# Computed work function and density of states near the Fermi level for a set of films that contain indium

The table below summarises the work function and density of states near the Fermi level of 6 films that contain indium. All values were obtained from r2SCAN+D3(BJ) calculations performed in VASP. The crystal structures had previously been relaxed with PBEsol.

| crystal | crystal structure | film | work function (eV) | DOS within 0.2 eV of the Fermi level (states/eV per atom) |
|---|---|---|---|---|
| MgIn2(010) | C2/m | 4.3 Å | 3.776 | 0.676 |
| GaInSbN(11-20) | R3m | 9.7 Å | 4.359 | 0.092 |
| InSb2P3(11-20) | P-6m2 | 9.2 Å | 4.423 | 0.285 |
| AlInSbN(11-20) | P3m1 | 9.7 Å | 4.467 | 0.086 |
| In2AsP(11-20) | – | 10 Å, In at the surface | 4.648 | 0.500 |
| In6Sb4As5P5(11-20) | – | 10 Å, Sb at the surface | 4.787 | 0.608 |

- For the crystals listed, knowledge of the density of states near the Fermi level gives little indication of the work function.
- Of the crystals considered, In6Sb4As5P5(11-20) has the largest work function, at 4.787 eV, whereas MgIn2(010) has the smallest, at 3.776 eV.
- A mean work function of 4.619 eV is obtained for the 3 crystals that contain phosphorus, as opposed to 4.201 eV for the rest of the set.